Computed density and mean nearest-neighbour distance for crystals of space group R3m

For 19 crystals of space group R3m, we calculated the density and mean nearest-neighbour distance with PET-OMat-S, using UPET. The results are collected in the table below. Only the mean atomic mass is not a computed quantity here, as it is determined by the formula.

| crystal | mean atomic mass (u) | density (g/cm³) | mean nearest-neighbour distance (Å) |
|---|---|---|---|
| LiSbTe2 | 95.97 | 4.303 | 2.83 |
| AlIn3Sb4 | 107.31 | 5.106 | 2.80 |
| Cd5Te3Se2 | 110.28 | 5.432 | 2.76 |
| In5SbP4 | 81.98 | 4.815 | 2.60 |
| CoNi2Pt2 | 113.30 | 14.421 | 2.57 |
| GaIn6P7 | 69.68 | 4.510 | 2.53 |
| Ga5Sb2As2P | 77.30 | 5.001 | 2.50 |
| Ga2In2AsP3 | 67.12 | 4.570 | 2.48 |
| CaZrPN | 44.07 | 4.317 | 2.47 |
| Ga7Sb3P4 | 69.80 | 4.706 | 2.46 |
| ZnBeTeSe | 70.24 | 4.990 | 2.43 |
| CoNiSi2Ge2 | 53.18 | 6.242 | 2.38 |
| Nb2GaC | 66.89 | 7.567 | 2.36 |
| Cu3TeS3Cl | 56.23 | 4.574 | 2.32 |
| TiTaSiC | 67.23 | 8.210 | 2.29 |
| TiWPC | 68.67 | 8.855 | 2.24 |
| SnGeSiC | 57.86 | 5.064 | 2.11 |
| Si3C2 | 21.66 | 3.053 | 1.94 |
| CaBiCN | 68.77 | 4.732 | 1.78 |

The values of the mean nearest-neighbour distance span a range between CaBiCN, at 1.78 Å, and LiSbTe2, at 2.83 Å. The mean atomic mass and the mean nearest-neighbour distance broadly rise together: a higher mean atomic mass usually goes with a larger mean nearest-neighbour distance. An example that departs from the trend is CaBiCN. Its mean atomic mass of 68.77 u lies above the 44.07 u of CaZrPN, yet its mean nearest-neighbour distance is smaller: 1.78 Å against 2.47 Å. The same kind of deviation appears for TiWPC relative to CoNiSi2Ge2, since TiWPC combines a higher mean atomic mass (68.67 u, compared with 53.18 u) with a smaller mean nearest-neighbour distance (2.24 Å, compared with 2.38 Å). The mean atomic mass hardly distinguishes TiWPC from CaBiCN, with 68.67 u and 68.77 u. Their mean nearest-neighbour distances, however, are 2.24 Å and 1.78 Å.